The workflow computed minimum direct gaps for 10 crystals that contain sulfur. It used AM05 as the method and ABINIT 10.8.3 as the program. The results are collected in the following table. Before these calculations, the structures had been relaxed with r2SCAN. The chemical formula alone gives the mean atomic mass. It is listed for reference, not as a calculated result.

\begin{tabular}{lrrr}
\hline
crystal & structure & mean atomic mass (u) & minimum direct gap (eV) \\
\hline
TlSbS2 & R-3m & 98 & 0.2 \\
TlBiS2 & R-3m & 119 & 0.5 \\
TlAsS2 & R-3m & 86 & 0.5 \\
CdS & zinc blende & 72 & 1.1 \\
KTaS3 & R3m & 63 & 1.7 \\
Zn7SeS6 & Imm2 & 52 & 1.8 \\
KS & P-62m & 36 & 1.8 \\
Zn2BeSeS2 & I-4m2 & 47 & 2.3 \\
YTlS2 & R-3m & 89 & 2.5 \\
Be2SeS & I-42d & 32 & 2.7 \\
\hline
\end{tabular}

Of all crystals in the table, Be2SeS has the largest minimum direct gap, with 2.7 eV. TlSbS2 has the smallest, with 0.2 eV. As a rule, the minimum direct gap is smaller in crystals whose mean atomic mass is higher. Compare YTlS2 with KTaS3. The mean atomic mass is 89 u for YTlS2 and 63 u for KTaS3, so it is higher for YTlS2. The minimum direct gap is 2.5 eV for YTlS2 and 1.7 eV for KTaS3, which is larger for YTlS2.